Calculated longitudinal speed of sound, formation energy and transverse speed of sound of crystals that contain mercury

Calculations with SevenNet-l3i5 in SevenNet 0.13.0 gave the longitudinal speed of sound, formation energy and transverse speed of sound of 19 crystals that contain mercury. These values are collected in the table.

| crystal | structure | longitudinal speed of sound (km/s) | formation energy (eV/atom) | transverse speed of sound (km/s) |
|---|---|---|---|---|
| GaAgHg2S4 | Pmn2_1 | 3.531 | -0.330 | 1.635 |
| Zn2CdHgS4 | P3m1 | 4.053 | -0.565 | 1.918 |
| ZnHgSe2 | P3m1 | 3.246 | -0.423 | 1.561 |
| La2HgSnO6 | R-3 | 3.847 | -2.208 | 1.531 |
| Mg6CdHgF16 | C2/m | 5.513 | -3.113 | 2.906 |
| Mg3CdHg2Te6 | Pm | 2.991 | -0.571 | 1.467 |
| Zn4HgTeSe4 | Imm2 | 3.624 | -0.553 | 1.795 |
| MgZn4HgO6 | Cm | 5.051 | -1.387 | 2.226 |
| Cd5HgSe3S3 | P3m1 | 3.564 | -0.547 | 1.635 |
| GaHgSbSe | R3m | 2.898 | -0.245 | 1.540 |
| Hg2SeS | P3m1 | 2.895 | -0.166 | 1.294 |
| GaHgSbTe | R3m | 2.748 | -0.166 | 1.428 |
| Hg4SeS3 | P3m1 | 2.972 | -0.150 | 1.332 |
| Zn2CdHg3Se6 | P3m1 | 3.174 | -0.414 | 1.486 |
| Hg6Se5S | R3 | 2.804 | -0.195 | 1.256 |
| ZnCdHgSe3 | Imm2 | 3.350 | -0.503 | 1.597 |
| Lu4MgHgS8 | F-43m | 4.100 | -1.710 | 2.030 |
| ZnHgSeS | R3m | 3.357 | -0.437 | 1.602 |
| CdHg4S5 | Imm2 | 3.237 | -0.240 | 1.465 |

The formation energy is highest for Hg4SeS3 and lowest for Mg6CdHgF16. The values are -0.150 eV/atom and -3.113 eV/atom. The longitudinal speed of sound tends to fall as the formation energy rises. It is mostly lower where the formation energy is higher. Check GaAgHg2S4 and Mg3CdHg2Te6 for yourself. GaAgHg2S4 has the higher formation energy (-0.330 eV/atom, against -0.571 eV/atom for Mg3CdHg2Te6), yet its longitudinal speed of sound (3.531 km/s) is higher than that of Mg3CdHg2Te6 (2.991 km/s). Averaged over the 4 crystals that contain magnesium, the formation energy is -1.695 eV/atom. Averaged over the others, it is -0.476 eV/atom.